Listed below are 10 crystals of three elements together with their effective electron mass and effective hole mass, as calculated with BLYP in VASP 6.6.1. The geometries used here come from an earlier relaxation with PBEsol. It should be kept in mind that the mean atomic mass follows from the formula alone and is not a computed result.

| crystal | structure | electron mass (mₑ) | mean atomic mass (u) | hole mass (mₑ) |
|---|---|---|---|---|
| Ga5AsP4 | R3m | 0.1 | 54.7 | 0.2 |
| ZrSi3O8 | P3m1 | 0.7 | 25.3 | 1.7 |
| Si3GeO8 | P3m1 | 0.6 | 23.7 | 1.8 |
| PbTeO3 | P2_1/m | 2.1 | 76.6 | 1.3 |
| YCuSe2 | P2_1/c | 0.3 | 77.6 | 0.3 |
| CaTeO3 | P2_1/m | 1.0 | 43.1 | 6.4 |
| Sc5In2N7 | C2/m | 0.5 | 39.5 | 0.9 |
| Li5BrCl4 | R-3m | 0.5 | 25.6 | 0.9 |
| Si3SnO8 | P3m1 | 0.8 | 27.6 | 2.2 |
| MgCdO2 | P-4m2 | 0.2 | 42.2 | 0.7 |

There is a general tendency for the effective electron mass to be larger where the effective hole mass is larger. One exception is Si3GeO8: its effective hole mass of 1.8 mₑ is larger than that of PbTeO3 (1.3 mₑ), but its effective electron mass, 0.6 mₑ, is smaller than the 2.1 mₑ of PbTeO3. The effective electron mass spans a range from 0.1 mₑ for Ga5AsP4 to 2.1 mₑ for PbTeO3.